# Volume per atom and band gap of crystals of space group Cm

For 9 crystals of space group Cm, the volume per atom and band gap were calculated with vdW-DF-cx. The calculations were run in SIESTA, and the results are collected in the table. The mean atomic mass is derived from the formula of each crystal rather than calculated.

```
crystal      volume per atom (Å³)  mean atomic mass (u)  band gap (eV)
InSb3Te4Se2                30.704                 114.8            0.0
TaNb3N4O4                  13.526                  48.3            1.7
Zn2SeS                     21.013                  60.4            1.8
Zr2Hf2CN3                  11.991                  74.2            0.0
WMoAs2P2                   16.039                  81.9            0.0
AlGaO3                     10.147                  28.9            3.0
WMoS4                      17.692                  68.0            0.9
CdHgS2                     25.656                  94.3            0.3
W2SeS3                     18.317                  90.5            0.9
```

In general, the mean atomic mass is lower where the band gap is larger. CdHgS2 and Zr2Hf2CN3 go against this. Although the band gap of CdHgS2 (0.3 eV) is larger than that of Zr2Hf2CN3 (0.0 eV), a higher mean atomic mass is obtained for CdHgS2: 94.3 u against 74.2 u.